Calculated maximum atomic spin moment, density and mean nearest-neighbour distance of crystals of two elements

Calculations with TPSS in VASP 6.6.1 supply the maximum atomic spin moment, density and mean nearest-neighbour distance of 6 crystals of two elements, and these values make up the table below. The mean atomic mass requires no calculation of the kind described above, since it is fixed by the formula.

| crystal | structure | max. spin moment of an atom (μB) | density (g/cm³) | mean nearest-neighbour distance (Å) | mean atomic mass (u) |
|---|---|---|---|---|---|
| NiAu | R-3m | 0.48 | 14.880 | 2.67 | 128 |
| TiAu | CsCl type | 0.74 | 11.824 | 2.82 | 122 |
| TiCo | CsCl type | 1.00 | 6.836 | 2.56 | 53 |
| FeNi | P4/mmm | 2.64 | 8.679 | 2.49 | 57 |
| ErP | rock salt | 2.67 | 7.485 | 2.80 | 99 |
| MnSe | I-4m2 | 4.16 | 4.521 | 2.52 | 67 |

On the whole, crystals with a higher mean atomic mass also have a larger mean nearest-neighbour distance. The tendency does not hold in every case. Compare NiAu and TiAu: the former has the higher mean atomic mass (128 u against 122 u), but its mean nearest-neighbour distance is smaller (2.67 Å against 2.82 Å). The mean nearest-neighbour distance ranges from 2.49 Å for FeNi to 2.82 Å for TiAu.